Effective hole mass and band gap for a set of crystals of three elements

The table lists the effective hole mass and band gap of 9 crystals of three elements, calculated with rSCAN in VASP. Structural relaxation was carried out earlier with a separate method, r2SCAN.

```
crystal    structure  hole mass (mₑ)  band gap (eV)
Ca3PbF8        Pm-3m           2.277          5.469
MgTiO3          C2/m           2.280          3.149
Ta2Nb4O15         Cm           2.053          3.077
KAgBr2         P-3m1           1.155          2.795
LaBiO3         P-3m1           1.866          2.784
Si2SnN4       P2_1/m           1.290          2.671
Tl3BiCl6       Fm-3m           0.193          1.820
Sc5InN6         C2/m           0.413          0.789
In12FeOs3       Amm2           0.753          0.450
```

There is a tendency for the effective hole mass to be larger where the band gap is larger. Tl3BiCl6 and In12FeOs3 run against this tendency. Tl3BiCl6 has the larger band gap of the two (1.820 eV against 0.450 eV), yet its effective hole mass is smaller (0.193 mₑ against 0.753 mₑ). The effective hole mass is largest for MgTiO3 and smallest for Tl3BiCl6. Averaged over the 3 crystals that contain oxygen, the effective hole mass is 2.066 mₑ, against 1.014 mₑ for the rest.